**Density of states near the Fermi level and maximum shift of a host atom in a set of aluminium vacancies**

The density of states near the Fermi level and maximum shift of a host atom tabulated here were calculated for 10 aluminium vacancies. The calculations used PBEsol and were run in VASP 6.6.1.

| crystal | crystal structure | defect | DOS within 0.4 eV of the Fermi level (states/eV per atom) | max. shift of a host atom (Å) |
|---|---|---|---|---|
| Al2Pt | antifluorite | Al vacancy, cell of 47 atoms | 0.38 | 0.054 |
| AlIn2Sb2N | P3m1 | Al vacancy, cell of 23 atoms | 0.33 | 0.428 |
| NbAl6W | Cmmm | Al vacancy (site 3 of 3), cell of 31 atoms | 0.17 | 0.080 |
| TiAl | P4/mmm | Al vacancy, cell of 31 atoms | 0.93 | 0.006 |
| Al3Pt2 | P-3m1 | Al vacancy (6-fold site), cell of 29 atoms | 0.23 | 0.046 |
| Al8CdCu3 | Cmmm | Al vacancy (next to 6 Al, 1 Cd and 3 Cu), cell of 23 atoms | 0.32 | 2.242 |
| Al3Rh | Cu3Au type | Al vacancy, cell of 31 atoms | 0.29 | 0.157 |
| TiAl2 | Cmmm | Al vacancy (site 1 of 3), cell of 35 atoms | 0.56 | 0.084 |
| ZnAl6Pd | Pmmm | Al vacancy (site 1 of 3), cell of 31 atoms | 0.38 | 0.087 |
| NaAlSi | P4/nmm | Al vacancy, cell of 23 atoms | 0.25 | 0.061 |

At 2.242 Å, the maximum shift of a host atom of the Al vacancy in Al8CdCu3 exceeds that of every other entry, and at 0.006 Å, the maximum shift of a host atom of the Al vacancy in TiAl is below all the rest. In this table the density of states near the Fermi level and the maximum shift of a host atom vary without any obvious connection to one another.